The volume per atom, bulk modulus, density and longitudinal speed of sound of crystals that contain indium

The volume per atom, bulk modulus, density and longitudinal speed of sound of 9 crystals that contain indium are shown below. They were computed with CP2K at the rev-vdW-DF2 level.

```
crystal,volume per atom (Å³),bulk modulus (GPa),density (g/cm³),longitudinal speed of sound (km/s)
LiIn2Rh (Heusler),17.35,91.2,8.121,4.109
InN (wurtzite),16.17,123.4,6.615,5.374
InN (zinc blende),16.18,123.1,6.609,5.339
GaInN2 (P-4m2),13.86,144.3,6.368,6.095
InSe (rock salt),25.91,51.9,6.210,3.451
InAs (zinc blende),29.64,49.3,5.315,3.897
ScInN2 (P3m1),15.22,132.5,5.121,6.158
Sc3InC (Pm-3m),18.57,101.7,4.680,6.772
Al2In2SbP3 (Amm2),25.68,61.1,4.027,5.096
```

Most crystals with a higher longitudinal speed of sound also show a higher bulk modulus. Compare Sc3InC and InN (wurtzite). The longitudinal speed of sound is 6.772 km/s for Sc3InC and 5.374 km/s for InN (wurtzite). The bulk modulus is 101.7 GPa for Sc3InC and 123.4 GPa for InN (wurtzite). So Sc3InC has the higher longitudinal speed of sound but the lower bulk modulus. Of the crystals in the table, Sc3InC has the highest longitudinal speed of sound, at 6.772 km/s. InSe has the lowest, at 3.451 km/s. The table holds 4 crystals that contain nitrogen. The mean longitudinal speed of sound is 5.742 km/s for these and 4.665 km/s for the rest.